We calculated the defect formation energy, maximum shift of a host atom and outward shift of the neighbours of 16 phosphorus vacancies with PBE. The calculations were run in VASP 6.6.1. The results are in the table.

| crystal | crystal structure | defect | defect formation energy (eV) | max. shift of a host atom (Å) | mean outward shift of neighbours (Å) |
|---|---|---|---|---|---|
| CuSnPF | P4/mmm | P vacancy, cell of 31 atoms | 0.933 | 1.19 | 0.15 |
| AlGaPN | Pmm2 | P vacancy, −0.5% biaxial strain in the (001) plane, cell of 31 atoms | 1.181 | 0.43 | -0.23 |
| Ga2PN | P3m1 | P vacancy (site 1 of 3), cell of 35 atoms | 1.611 | 0.31 | -0.26 |
| CdP2 | Pna2_1 | P vacancy (site 1 of 2), cell of 23 atoms | 1.833 | 0.35 | -0.23 |
| AlGa2P3 | C2/m | P vacancy (next to 3 Ga and 1 P), cell of 23 atoms | 2.217 | 0.37 | -0.10 |
| In2AsP | R3m | P vacancy, cell of 27 atoms | 2.437 | 0.70 | -0.19 |
| Rh2P | antifluorite | P vacancy, cell of 23 atoms | 2.742 | 0.03 | 0.03 |
| MgSiP2 | I-42d | P vacancy, cell of 31 atoms | 2.962 | 0.27 | -0.16 |
| Ca3Ag3AsP2 | P-6 | P vacancy (next to 3 Ag and 6 Ca), cell of 26 atoms | 3.198 | 0.05 | 0.01 |
| Al6GaBP8 | P-42m | P vacancy (next to 3 Al and 1 Ga), cell of 31 atoms | 3.576 | 0.37 | -0.18 |
| AlGa4P5 | Imm2 | P vacancy (next to 2 Al and 2 Ga), cell of 29 atoms | 3.793 | 0.24 | -0.20 |
| Al5GaP6 | C222 | P vacancy (next to 3 Al and 1 Ga), cell of 23 atoms | 3.877 | 0.30 | -0.17 |
| Al5As3P2 | R3m | P vacancy (site 1 of 2), cell of 39 atoms | 3.949 | 0.51 | -0.16 |
| Al3AsP2 | Cm | P vacancy (site 4 of 4), cell of 23 atoms | 4.076 | 0.40 | -0.12 |
| GaAlP2 | R3m | P vacancy (next to 3 Al and 1 Ga), cell of 27 atoms | 4.092 | 0.21 | -0.18 |
| Al6AsP5 | Pmm2 | P vacancy (site 2 of 3), cell of 23 atoms | 4.110 | 0.41 | -0.19 |

The highest defect formation energy belongs to the P vacancy in Al6AsP5, with 4.110 eV. The lowest defect formation energy belongs to the P vacancy in CuSnPF, with 0.933 eV. There is no clear trend between defect formation energy and maximum shift of a host atom in this set of crystals. All defects here are neutral. The energies assume that atoms are exchanged with the pure elements.